The table below lists the effective electron mass, minimum direct gap and effective hole mass of 17 crystals of space group P3m1, all calculated at the mBJ level with VASP 6.6.1. The crystal structures had previously been relaxed with r2SCAN.

```
crystal     electron mass (mₑ)  minimum direct gap (eV)  hole mass (mₑ)
HgCdTe2                    0.1                     0.61            0.18
ZnHgTeS                    0.1                     0.37            0.20
MgCdHgSe3                  0.1                     1.25            0.34
Cd2Hg2SeS3                 0.2                     1.19            0.37
ZnCdTe2                    0.2                     1.87            0.38
Cd4Hg2SeS5                 0.2                     1.03            0.43
MgCdTe2                    0.2                     2.25            0.44
Zn4TeSe3                   0.2                     1.85            0.41
Mg2Hg2SeS3                 0.2                     1.52            0.50
Zn4Te2SeS                  0.2                     1.77            0.40
Cd6SeS5                    0.2                     2.16            0.63
AlGa4InN6                  0.3                     1.88            0.85
Sc2InBN4                   0.4                     1.70            0.76
Al2BN3                     0.4                     5.50            0.87
Mg2ZnO3                    0.5                     3.79            1.43
ZnPbS2                     0.6                     2.29            0.75
Al2GaB3N6                  0.7                     4.60            0.79
```

There is a general tendency for the effective hole mass to be larger in those crystals whose effective electron mass is larger. Compare ZnPbS2 with AlGa4InN6: the effective electron mass is larger for ZnPbS2 (0.6 mₑ, against 0.3 mₑ), whereas the effective hole mass is smaller (0.75 mₑ, against 0.85 mₑ). A similar departure is seen for Al2GaB3N6 relative to Al2BN3: with an effective electron mass of 0.7 mₑ against 0.4 mₑ, Al2GaB3N6 has the larger value, and yet its effective hole mass is smaller, 0.79 mₑ compared with 0.87 mₑ for Al2BN3. Averaged over the 6 crystals that contain tellurium, the effective hole mass is 0.34 mₑ, compared with 0.70 mₑ for the others. The extremes of effective hole mass are found in Mg2ZnO3 (1.43 mₑ) and HgCdTe2 (0.18 mₑ).